## Table of computed volume per atom and density of states near the Fermi level for crystals of space group P4/m

The following table presents the volume per atom and density of states near the Fermi level of 9 crystals of space group P4/m, as calculated with r2SCAN using VASP 6.6.1. The mean atomic mass follows from the formula of each compound and is included for reference, not as a calculated result.

| crystal | volume per atom (Å³) | mean atomic mass (u) | DOS within 0.2 eV of the Fermi level (states/eV per atom) |
|---|---|---|---|
| Ni4CuSn5 | 16.54 | 89 | 0.50 |
| In5Ni4Cu | 15.42 | 87 | 0.35 |
| HfTi5Ge4 | 16.46 | 71 | 0.75 |
| HfTi5Ga4 | 16.71 | 70 | 1.02 |
| Sr2NbWO6 | 12.91 | 55 | 0.24 |
| HfTi5Si4 | 15.60 | 53 | 0.73 |
| LuYP4C4 | 15.54 | 44 | 0.40 |
| LuYAl4C4 | 15.02 | 42 | 0.27 |
| LuYB4C4 | 9.98 | 36 | 0.17 |

Among the crystals in the table, HfTi5Ga4 has the largest volume per atom, at 16.71 Å³, and LuYB4C4 has the smallest volume per atom, at 9.98 Å³. In general, the volume per atom tends to be larger where the density of states near the Fermi level is higher. HfTi5Ge4 and Ni4CuSn5 do not follow the tendency. The density of states near the Fermi level is 0.75 states/eV per atom for HfTi5Ge4 and 0.50 states/eV per atom for Ni4CuSn5, so higher for HfTi5Ge4, while the volume per atom of HfTi5Ge4 (16.46 Å³) is smaller than that of Ni4CuSn5 (16.54 Å³).